Gap between filled and empty levels and maximum shift of a host atom for point defects in crystals that contain tin

The table lists the gap between filled and empty levels and maximum shift of a host atom of 12 point defects in crystals that contain tin, calculated with r2SCAN+D3(BJ) in VASP.

```
crystal,crystal structure,defect,gap between filled and empty levels (eV),max. shift of a host atom (Å)
Sn4SeS7,Pm,"Sn interstitial, cell of 25 atoms",0.00,1.18
Hf2Sn2Se5S3,Pm,"Se vacancy (site 4 of 5), cell of 23 atoms",0.00,0.41
GeSnSe2S2,C2/m,"Se vacancy, cell of 35 atoms",0.00,0.35
TiSn2Se2S4,P3m1,"Se vacancy (next to 3 Ti), cell of 35 atoms",0.00,0.29
SnSe2,CdI2 type,"Cu interstitial, cell of 28 atoms",0.00,0.26
GeSn2Se6,P-31m,"Sn-on-Se antisite, cell of 27 atoms",0.00,0.72
SnS2,CdI2 type,"Sn vacancy, cell of 26 atoms",0.00,0.07
GeSn3Se4S4,P-3m1,"Sn vacancy (next to 3 S and 3 Se), cell of 35 atoms",0.51,2.80
Al2CdSnO6,P-3m1,"O vacancy (next to 1 Al), cell of 29 atoms",0.75,0.69
HfSnSe3S,P3m1,"S-on-Hf antisite, cell of 24 atoms",0.79,0.11
ZrSnSeS3,P3m1,"S interstitial, cell of 25 atoms",0.91,1.04
MgSnO2,Pm,"Mg-on-Sn antisite (site 1 of 3), cell of 24 atoms",1.68,0.34
```

At the two ends of the maximum shift of a host atom range are the Sn vacancy in GeSn3Se4S4, with 2.80 Å, and the Sn vacancy in SnS2, with 0.07 Å. The maximum shift of a host atom and the gap between filled and empty levels show no clear relation in this table.